## Computed formation energy and minimum direct gap for crystals of space group P2/c

Computed with r2SCAN (GPAW): formation energy and minimum direct gap for 13 crystals of space group P2/c.

| crystal | formation energy (eV/atom) | minimum direct gap (eV) |
|---|---|---|
| LiAuTe4 | -0.32 | 0.83 |
| NaAuTe4 | -0.32 | 1.02 |
| ZnTeO4 | -1.31 | 1.86 |
| WGeO4 | -1.87 | 2.39 |
| AlAgW2O8 | -2.25 | 2.51 |
| NbInO4 | -2.53 | 3.87 |
| LuNbO4 | -3.45 | 4.07 |
| SiGeO4 | -2.26 | 4.16 |
| YNbO4 | -3.50 | 4.18 |
| TaInO4 | -2.63 | 4.42 |
| ScTaO4 | -3.48 | 4.62 |
| LuTaO4 | -3.52 | 4.91 |
| YTaO4 | -3.57 | 4.93 |

YTaO4 tops the table in minimum direct gap with 4.93 eV, while LiAuTe4 sits at the bottom with 0.83 eV. Crystals with a larger minimum direct gap mostly have a lower formation energy. Compare SiGeO4 and NbInO4: the minimum direct gap of SiGeO4 is larger (4.16 eV against 3.87 eV), while its formation energy is higher (-2.26 eV/atom against -2.53 eV/atom). For the 3 entries that contain tellurium, the minimum direct gap averages 1.24 eV. The remaining ones average 4.01 eV.